We run VASP with LAK on 8 crystals of space group Pm that contain nitrogen and report their calculated band gaps in the table. Before these calculations, we relax the crystal structures with PBE. The mean atomic mass does not come from the calculations but follows from the formula.

```
crystal     band gap (eV)  mean atomic mass (u)
Al2BAsN4             1.72                    24
Si2GeN4              4.43                    26
Al4SbAs2N            0.00                    49
Ga3In4BN8            0.88                    49
AlGa3In4N8           1.06                    50
V3Bi3N8              1.06                    64
Ga4SbAs2N            0.00                    71
In4SbAs2N            0.00                    93
```

Splitting the table, we find a mean band gap of 0.00 eV for the 3 crystals that contain antimony and of 1.83 eV for all others. Crystals with a higher mean atomic mass mostly have a smaller band gap. An exception is V3Bi3N8, whose mean atomic mass of 64 u is higher than that of Al4SbAs2N (49 u), while its band gap, 1.06 eV, is larger than that of Al4SbAs2N, 0.00 eV.